**Band gap and mean nearest-neighbour distance of crystals of space group P1**

This table covers 13 crystals of space group P1. Its columns give the band gap and mean nearest-neighbour distance. The numbers come from LDA calculations run in GPAW.

\begin{tabular}{lrr}
\hline
crystal & band gap (eV) & mean nearest-neighbour distance (Å) \\
\hline
Zr2HfTiO8 & 2.89 & 2.0006 \\
Si3GeSe4S4 & 1.61 & 2.1881 \\
Al6GaBP8 & 1.20 & 2.2274 \\
SiGe3Se4S4 & 1.28 & 2.2295 \\
GeSeS & 1.31 & 2.2701 \\
ZnBeTeSe & 1.60 & 2.3308 \\
Al2In4B2Sb3As5 & 0.00 & 2.3439 \\
ZnCu2GeTe2Se2 & 0.00 & 2.4062 \\
GaSiGe2 & 0.00 & 2.5354 \\
Al2In10Sb10AsP & 0.00 & 2.6632 \\
Cs2Ge2I2Br3Cl & 0.19 & 2.8466 \\
Bi2Sb2Te5S & 0.20 & 2.9129 \\
Bi4Sb4Te10SeS & 0.17 & 2.9253 \\
\hline
\end{tabular}

Let us start with the mean nearest-neighbour distance. Bi4Sb4Te10SeS has the largest mean nearest-neighbour distance in the table, at 2.9253 Å. Zr2HfTiO8 has the smallest, at 2.0006 Å. A pattern appears when we sort by band gap. As the band gap becomes larger, the mean nearest-neighbour distance mostly becomes smaller. Some crystals may break the pattern. Be careful with this trend. For Bi2Sb2Te5S, the band gap is 0.20 eV and the mean nearest-neighbour distance is 2.9129 Å. For Al2In4B2Sb3As5, the band gap is 0.00 eV and the mean nearest-neighbour distance is 2.3439 Å. Here the larger band gap comes with a mean nearest-neighbour distance that is larger. With LDA, calculated band gaps usually come out smaller than measured values.